The mean nearest-neighbour distance, density and formation energy of 7 crystals that contain sulfur were calculated with PBE+D3, using VASP, and are given in the table.

| crystal | mean nearest-neighbour distance (Å) | density (g/cm³) | formation energy (eV/atom) |
|---|---|---|---|
| Na2S3 (Cmc2_1) | 2.4137 | 2.25 | -0.7979 |
| Al4P2S3 (P-6m2) | 2.3901 | 2.64 | -0.5373 |
| Al4Te2SeS (P3m1) | 2.5247 | 3.59 | -0.5308 |
| Ga4Te2SeS (P3m1) | 2.5014 | 4.93 | -0.4601 |
| Be3Cd3Se5S (P3m1) | 2.3267 | 4.99 | -0.6148 |
| In4Te2SeS (P3m1) | 2.7295 | 5.29 | -0.4221 |
| Cd3Hg3Se5S (P3m1) | 2.6341 | 6.65 | -0.3881 |

Mean nearest-neighbour distance is largest for In4Te2SeS (2.7295 Å) and smallest for Be3Cd3Se5S (2.3267 Å). Formation energy tends to be higher where mean nearest-neighbour distance is larger.

Na2S3 and Al4P2S3 go against this: Na2S3 has the larger mean nearest-neighbour distance (2.4137 Å against 2.3901 Å) but the lower formation energy (-0.7979 eV/atom against -0.5373 eV/atom). Mean nearest-neighbour distance is not monotonic down the group (Al4Te2SeS 2.5247 Å, Ga4Te2SeS 2.5014 Å, In4Te2SeS 2.7295 Å).